### Young's modulus, minimum optical phonon frequency and mean nearest-neighbour distance for a set of crystals of space group I4mm

This table records the Young's modulus, minimum optical phonon frequency and mean nearest-neighbour distance calculated for 9 crystals of space group I4mm. UPET was used with PET-OMAD-S throughout.

```
crystal    Young's modulus (GPa)  min. optical phonon at Γ (cm⁻¹)  mean nearest-neighbour distance (Å)
GaMoAs                     294.4                           171.70                                2.648
SrCuGe3                     70.1                            88.88                                2.611
NbW3Si7Ge                  364.2                           130.70                                2.617
YSc3InN5                   314.5                           103.09                                2.229
TiTaVC3                    433.4                           164.85                                2.080
Cs2GeI5Br                   11.6                            20.32                                2.970
TaW4Si9Ge                  370.4                            65.26                                2.606
VW3Si7Ge                   376.7                           138.47                                2.561
ZrW3Si7Ge                  325.5                           126.72                                2.630
```

In most cases, a larger mean nearest-neighbour distance went with a lower Young's modulus. NbW3Si7Ge and YSc3InN5 went against this. With a mean nearest-neighbour distance of 2.617 Å, NbW3Si7Ge exceeded YSc3InN5, at 2.229 Å, yet the Young's modulus of NbW3Si7Ge was 364.2 GPa and thus higher than the 314.5 GPa of YSc3InN5. For SrCuGe3 the mean nearest-neighbour distance was 2.611 Å and the Young's modulus 70.1 GPa. For ZrW3Si7Ge the mean nearest-neighbour distance was almost the same, 2.630 Å, while the Young's modulus was clearly different, 325.5 GPa. Of the crystals in the table, Cs2GeI5Br had the largest mean nearest-neighbour distance, at 2.970 Å, and TiTaVC3 the smallest, at 2.080 Å.